### Table of defect formation energy, outward shift of the neighbours and maximum shift of a host atom for point defects in crystals that contain vanadium

Below are 14 point defects in crystals that contain vanadium with their defect formation energy, outward shift of the neighbours and maximum shift of a host atom. The values come from PET-OMat-S calculations in UPET 0.3.1.

\begin{tabular}{lrrrrr}
\hline
crystal & crystal structure & defect & defect formation energy (eV) & mean outward shift of neighbours (Å) & max. shift of a host atom (Å) \\
\hline
MgVPBr & P4/mmm & V-on-Mg antisite, cell of 32 atoms & 1.221 & -0.073 & 0.08 \\
V6HgGe & Pm-3 & Ge-on-Hg antisite, cell of 32 atoms & -2.306 & -0.068 & 0.07 \\
TiVSi4 & P2/c & Ti vacancy, cell of 23 atoms & 3.679 & -0.050 & 0.14 \\
HfTiVN3 & P3m1 & Ti-on-Hf antisite, cell of 24 atoms & 0.043 & -0.014 & 0.19 \\
Ta2V3Mn & R-3m & Mn-on-Ta antisite, cell of 24 atoms & 1.332 & -0.012 & 0.02 \\
VBC & P-6m2 & C vacancy, cell of 35 atoms & -0.387 & -0.002 & 0.19 \\
V5Si3 & P6\_3/mcm & V vacancy (15-fold site), cell of 31 atoms & 2.670 & 0.002 & 0.23 \\
VSi2 & P6\_422 & V-on-Si antisite, cell of 27 atoms & 2.484 & 0.012 & 0.06 \\
Nb2VN3 & P-6m2 & N vacancy (next to 3 Nb and 3 V), cell of 23 atoms & 3.394 & 0.025 & 0.05 \\
Zr2V2SiGe & P4mm & Ge-on-Zr antisite (5-fold site), cell of 24 atoms & 3.243 & 0.027 & 0.15 \\
VNiSi & half-Heusler & V vacancy, cell of 23 atoms & 0.579 & 0.069 & 0.07 \\
VMoN2 & P6\_3/mmc & V vacancy, cell of 31 atoms & 3.997 & 0.075 & 0.12 \\
ZrV & CsCl type & Zr-on-V antisite, cell of 32 atoms & 0.378 & 0.102 & 0.10 \\
VWSi2C4 & P3m1 & Si vacancy (site 2 of 2), cell of 31 atoms & 4.289 & 0.204 & 0.33 \\
\hline
\end{tabular}

In this table the outward shift of the neighbours and the maximum shift of a host atom show no clear relation. The largest maximum shift of a host atom belongs to the Si vacancy in VWSi2C4 (0.33 Å) and the smallest to the Mn-on-Ta antisite in Ta2V3Mn (0.02 Å). All defects are taken as neutral, with energies referred to the pure elements for the atoms exchanged.